Below are 12 point defects in crystals that contain cadmium with their change in volume per atom, distance to the site's neighbours and substitution energy, as calculated using VASP with PBEsol.

| crystal | crystal structure | defect | change in volume (%) | mean distance to neighbours (Å) | substitution energy (eV) |
|---|---|---|---|---|---|
| MgCd5Te3Se3 | P3m1 | S-doped, cell of 36 atoms | −1.91 | 2.526 | −0.677 |
| Cd3HgTe4 | P-43m | S-doped, cell of 32 atoms | −1.87 | 2.577 | −0.207 |
| KCdSb | P4/nmm | In-doped, cell of 24 atoms | 1.53 | 2.960 | 0.167 |
| Cd | hcp | Al-doped, cell of 36 atoms | −0.01 | 3.103 | 0.489 |
| MgCdSn2P4 | I-4 | In-doped, cell of 32 atoms | 1.02 | 2.563 | 0.555 |
| MgCdTe2 | P-4m2 | I-doped, cell of 32 atoms | 2.07 | 3.030 | 0.860 |
| CdHg2Te2Se | P3m1 | Sb-doped, cell of 24 atoms | 1.01 | 2.724 | 0.948 |
| CdTe | zinc blende | Cu-doped, cell of 32 atoms | −2.36 | 2.562 | 1.123 |
| Cd3HgSe4 | P3m1 | Au-doped, cell of 32 atoms | −0.86 | 2.562 | 1.917 |
| Al2CdSe4 | I-4 | Bi-doped, cell of 35 atoms | 2.70 | 2.865 | 2.203 |
| ScCd3 | P6_3/mmc | W-doped, cell of 24 atoms | −2.25 | 3.008 | 3.548 |
| MgZnCdO3 | P3m1 | Bi-doped, −1% biaxial strain in the (0001) plane, cell of 24 atoms | 4.60 | 2.291 | 6.038 |

The largest change in volume per atom in the table belongs to Bi-doped MgZnCdO3 (4.60 %), the smallest to Cu-doped CdTe (−2.36 %). There is no evident trend linking substitution energy to change in volume per atom in the data below. All defects are taken as neutral. Their energies refer to atoms exchanged with the pure elements.